Table of surface energy and mean nearest-neighbour distance for films with (001) faces that contain phosphorus

Here we compare 6 films with (001) faces that contain phosphorus. For each one the table gives the surface energy and mean nearest-neighbour distance. The values come from CHGNet 0.3.0 calculations in the chgnet package.

```
crystal,crystal structure,film,surface energy (J/m²),mean nearest-neighbour distance (Å)
GdP(001),rock salt,11.3 Å,0.50,2.8232
ErP(001),rock salt,5.6 Å,0.40,2.7136
GaP(001),rock salt,12.7 Å,0.04,2.4880
NbPS(001),Immm,18.0 Å,0.97,2.4784
NbCrP(001),Pnma,3.7 Å,1.62,2.4275
MnP(001),Pnma,5.9 Å,0.97,2.2840
```

Crystals with a larger mean nearest-neighbour distance mostly have a lower surface energy. GaP(001) has a mean nearest-neighbour distance of 2.4880 Å and a surface energy of 0.04 J/m². GdP(001) has a larger mean nearest-neighbour distance, 2.8232 Å. Its surface energy, 0.50 J/m², is nonetheless higher. This pair goes against the trend. GaP(001) and NbPS(001) have nearly the same mean nearest-neighbour distance, 2.4880 Å and 2.4784 Å. Their surface energy differs clearly: 0.04 J/m² against 0.97 J/m².